## Crystals of space group Cmm2: formation energy, minimum direct gap, effective electron mass and density

For 13 crystals of space group Cmm2, the formation energy, minimum direct gap, effective electron mass and density are given in the following table. The values were obtained from calculations with PBEsol in VASP.

| crystal | formation energy (eV/atom) | minimum direct gap (eV) | electron mass (mₑ) | density (g/cm³) |
|---|---|---|---|---|
| Sc3Al3Ga2P8 | -0.60 | 0.771 | 0.3 | 2.82 |
| Ge2SnCO8 | -1.22 | 0.925 | 0.2 | 5.78 |
| MgCd3Se2S2 | -0.76 | 1.176 | 0.1 | 4.68 |
| Mg3HgSe2S2 | -1.02 | 1.466 | 0.2 | 4.13 |
| SiGe2SnO8 | -1.98 | 1.723 | 0.3 | 6.00 |
| HfGe2SnO8 | -2.19 | 1.789 | 0.3 | 7.28 |
| HfSiSn2O8 | -2.42 | 1.979 | 0.3 | 7.14 |
| ZrSiSn2O8 | -2.37 | 1.984 | 0.3 | 6.00 |
| Mg3Zn3Cd2S8 | -0.98 | 2.119 | 0.2 | 3.58 |
| ZrSi2GeO8 | -2.60 | 2.411 | 0.5 | 5.10 |
| Sc3Al3Ga2N8 | -1.30 | 2.595 | 0.5 | 4.02 |
| HfSi2GeO8 | -2.65 | 2.629 | 0.4 | 6.44 |
| CaCdB4H16 | -0.17 | 4.822 | 1.0 | 1.60 |

It can be seen that formation energy and density mostly run in opposite directions: the crystals with a higher formation energy usually have a lower density. The trend does not hold everywhere. Compared with ZrSi2GeO8, HfGe2SnO8 has a higher formation energy (-2.19 eV/atom against -2.60 eV/atom), but its density is higher (7.28 g/cm³ against 5.10 g/cm³).